**Computed density of states near the Fermi level, distance to the site's neighbours and change in volume per atom for a set of point defects in crystals that contain hafnium**

The table below summarises the density of states near the Fermi level, distance to the site's neighbours and change in volume per atom of 7 point defects in crystals that contain hafnium. All values were obtained from r2SCAN calculations performed in VASP.

```
crystal	crystal structure	defect	DOS within 0.4 eV of the Fermi level (states/eV per atom)	mean distance to neighbours (Å)	change in volume (%)
Hf3Si2	P4/mbm	8.33% Zr	0.636	2.780	0.39
Hf3Ge2	P4/mbm	8.33% Zr	0.577	2.800	0.38
Hf3NbN4	Pm-3m	12.5% Se	0.413	2.508	9.06
ZrHf2TiN4	P2/m	25% O	0.338	2.344	1.00
HfTiCN	R3m	Ta-doped, cell of 28 atoms	0.288	2.219	-0.72
Hf5CN4	R-3m	8.33% O	0.267	2.363	0.13
MgHfB4	Pmmm	12.5% Ti	0.204	2.469	-0.87
```

The largest change in volume per atom in the table belongs to Hf3NbN4 with 12.5% Se (9.06 %), and the smallest to MgHfB4 with 12.5% Ti (-0.87 %). In broad terms, the change in volume per atom tends to be larger where the density of states near the Fermi level is higher. Comparing Hf3Si2 with 8.33% Zr with Hf3NbN4 with 12.5% Se illustrates a departure from the trend. With a density of states near the Fermi level of 0.636 states/eV per atom against 0.413 states/eV per atom, Hf3Si2 with 8.33% Zr might be expected to follow the pattern, yet its change in volume per atom of 0.39 % is smaller than the 9.06 % found for Hf3NbN4 with 12.5% Se.